## Computed mean nearest-neighbour distance, maximum zone-centre phonon frequency without LO shift, density and minimum optical phonon frequency of crystals of two elements

This table covers 10 crystals of two elements. The mean nearest-neighbour distance, maximum zone-centre phonon frequency without LO shift, density and minimum optical phonon frequency shown for each were calculated with LDA, with CP2K 2026.2 as the code.

```
crystal	mean nearest-neighbour distance (Å)	max. phonon at Γ, no LO shift (cm⁻¹)	density (g/cm³)	min. optical phonon at Γ (cm⁻¹)
Ge5Sn3 (P-43m)	2.5168	250.1	5.774	57
InTe (P6_3/mmc)	2.7858	209.7	5.833	15
MoO3 (P2_1/m)	1.7698	1035.9	5.044	101
ZrO2 (fluorite)	2.1757	587.2	6.452	268
YB6 (Pm-3m)	1.8011	1388.9	3.884	110
NiP2 (C2/c)	2.1601	475.2	4.822	89
Sc2O3 (C2/m)	2.0075	686.9	3.978	107
FeNi (P4/mmm)	2.4432	311.0	9.079	215
Si5C7 (Amm2)	1.6505	1319.8	2.441	-171
GaS (R-3m)	2.3168	368.4	4.090	75
```

The highest maximum zone-centre phonon frequency without LO shift in the table belongs to YB6 (1388.9 cm⁻¹), and the lowest to InTe (209.7 cm⁻¹). There is a tendency for a larger mean nearest-neighbour distance to come with a lower maximum zone-centre phonon frequency without LO shift, with some exceptions. The trend does not hold for ZrO2 and NiP2. The mean nearest-neighbour distance is 2.1757 Å for ZrO2 and 2.1601 Å for NiP2, while the maximum zone-centre phonon frequency without LO shift is 587.2 cm⁻¹ for ZrO2, which is higher than the 475.2 cm⁻¹ of NiP2.

The phonon frequencies are listed with imaginary values shown as negative numbers. Any such value tells us the structure isn't stable in this form.